Here are calculated values for 8 films that contain zinc, covering surface energy and mean nearest-neighbour distance, obtained with PET-OMat-S using UPET 0.3.1.

```
crystal            crystal structure    film  surface energy (J/m²)  mean nearest-neighbour distance (Å)
ZnBi(001)                       Pbca  12.7 Å                  0.116                                2.715
ZnCu5(10-10)                   P-3m1   8.8 Å                  1.407                                2.503
Li2ZnSi3(11-20)                 P3m1   8.1 Å                  0.790                                2.491
Zn4CdSe5(11-20)                  R3m   6.2 Å                  0.299                                2.456
ZnCo(11-20)                  WC type   3.8 Å                  1.497                                2.404
ZnP2(001)                   P4_12_12  18.4 Å                  0.471                                2.249
Zn3BeSeS3(11-20)                P3m1   7.5 Å                  0.244                                2.232
ZnBe3Se2S2(11-20)                R3m   5.4 Å                  0.372                                2.137
```

There is no obvious connection between the surface energy and the mean nearest-neighbour distance across these crystals. Looking at the mean nearest-neighbour distance, the extremes are ZnBi(001) at 2.715 Å and ZnBe3Se2S2(11-20) at 2.137 Å.